The table below lists 8 crystals of four elements with their formation energy, band gap, net spin moment per atom and volume per atom. All values were calculated with PBE in Quantum ESPRESSO 7.5.

```
crystal,structure,formation energy (eV/atom),band gap (eV),net moment per atom (μB),volume per atom (Å³)
V2CoNi3Sn2,Pn-3m,-0.067,0.0,0.317,13.761
Rb4CoAuC4,P-3m1,0.179,0.0,0.031,27.090
TiAlCoAg,P4mm,-0.268,0.0,0.158,14.639
ScTiFe2O6,R3,-2.279,0.0,0.900,10.895
RbGaCuN2,P-4m2,0.291,0.0,0.174,17.930
Mn2Al2GaGe,P4mm,-0.199,0.0,0.651,14.967
FeNi2SbO6,R3,-0.978,0.0,0.500,10.448
Na2Mn2AsP,P4mm,-0.468,0.3,0.000,19.147
```

Crystals with a larger net spin moment per atom mostly have a smaller volume per atom. An exception: Mn2Al2GaGe has a net spin moment per atom of 0.651 μB and V2CoNi3Sn2 one of 0.317 μB, so the net spin moment per atom of Mn2Al2GaGe is larger. Even so, the volume per atom of Mn2Al2GaGe (14.967 Å³) is larger than that of V2CoNi3Sn2 (13.761 Å³). Rb4CoAuC4 has the largest volume per atom of all entries (27.090 Å³), while FeNi2SbO6 has the smallest (10.448 Å³).